# Maximum shift of a host atom, defect formation energy and outward shift of the neighbours for a set of platinum vacancies

This table holds calculated maximum shift of a host atom, defect formation energy and outward shift of the neighbours for 9 platinum vacancies. The calculations used SevenNet-0 and were run in SevenNet 0.13.0.

| crystal | crystal structure | defect | max. shift of a host atom (Å) | defect formation energy (eV) | mean outward shift of neighbours (Å) |
|---|---|---|---|---|---|
| Pt10Si2SnPb | Pmmm | Pt vacancy (site 4 of 4), cell of 27 atoms | 0.1 | 0.7 | 0.0 |
| Pt | fcc | Pt vacancy, cell of 26 atoms | 0.1 | 0.8 | -0.1 |
| Cu3Pt | Cu3Au type | Pt vacancy, cell of 31 atoms | 0.0 | 0.9 | 0.0 |
| MnPt8 | I4/mmm | Pt vacancy (next to 2 Mn and 10 Pt), cell of 26 atoms | 0.1 | 1.0 | -0.1 |
| FePt3 | Cu3Au type | Pt vacancy, cell of 31 atoms | 0.1 | 1.0 | 0.0 |
| FeCo6Pt | P4/mmm | Pt vacancy, cell of 31 atoms | 0.1 | 1.5 | -0.1 |
| FeNi6Pt | Fm-3m | Pt vacancy, cell of 31 atoms | 0.1 | 1.5 | -0.1 |
| PtS2 | – | Pt vacancy, sheet, cell of 35 atoms | 0.6 | 1.8 | -0.2 |
| YPt2Si2 | P4/nmm | Pt vacancy (5-fold site), cell of 29 atoms | 0.2 | 2.4 | -0.2 |

The defect formation energy ranges from 0.7 eV for the Pt vacancy in Pt10Si2SnPb to 2.4 eV for the Pt vacancy in YPt2Si2. Crystals with a higher defect formation energy mostly have a smaller outward shift of the neighbours. The tendency does not hold for the Pt vacancy in FePt3 and the Pt vacancy in Pt. Here the Pt vacancy in FePt3 has the higher defect formation energy, 1.0 eV against 0.8 eV, but a larger outward shift of the neighbours, 0.0 Å against -0.1 Å.

Defect energies are given for neutral defects. Atoms are exchanged with the pure elements.